For 11 films that contain silicon I ran PBEsol calculations in GPAW. The table gives the resulting density of states near the Fermi level and work function. All structures had been relaxed with PBE first.

| crystal | crystal structure | film | DOS within 0.2 eV of the Fermi level (states/eV per atom) | work function (eV) |
|---|---|---|---|---|
| TiCoSi(001) | Pnma | 13.8 Å | 1.05 | 3.808 |
| ZrSiGe(010) | Fdd2 | 4.6 Å | 0.73 | 3.923 |
| TiSi(001) | Pnma | 10.0 Å | 0.86 | 4.134 |
| TiSiN2(11-20) | R-3m | 5.6 Å | 0.63 | 4.144 |
| Si2Ge3Sn2C(010) | Cm | 7.8 Å | 0.34 | 4.274 |
| Ni3Si2Ge(001) | – | 8 Å, Ge at the surface | 0.38 | 4.585 |
| CoNiSiGe(001) | P2_1 | 4.6 Å | 0.77 | 4.619 |
| NiSi2(111) | fluorite | 15.7 Å | 0.33 | 4.653 |
| WSiC2(11-20) | P6_3mc | 7.8 Å | 0.29 | 4.754 |
| HfIrSi2(110) | Pmn2_1 | 9.9 Å | 0.44 | 4.761 |
| PtSi(010) | Pnma | 9.1 Å | 0.37 | 5.009 |

TiCoSi(001) has the highest density of states near the Fermi level in the table, 1.05 states/eV per atom. WSiC2(11-20) has the lowest, 0.29 states/eV per atom. Crystals with a higher density of states near the Fermi level mostly have a smaller work function. HfIrSi2(110) and Si2Ge3Sn2C(010) go against this. HfIrSi2(110) has the higher density of states near the Fermi level (0.44 states/eV per atom against 0.34 states/eV per atom), yet its work function is larger: 4.761 eV against 4.274 eV. Mean density of states near the Fermi level: 0.85 states/eV per atom for the 3 crystals that contain titanium, 0.46 states/eV per atom for the rest.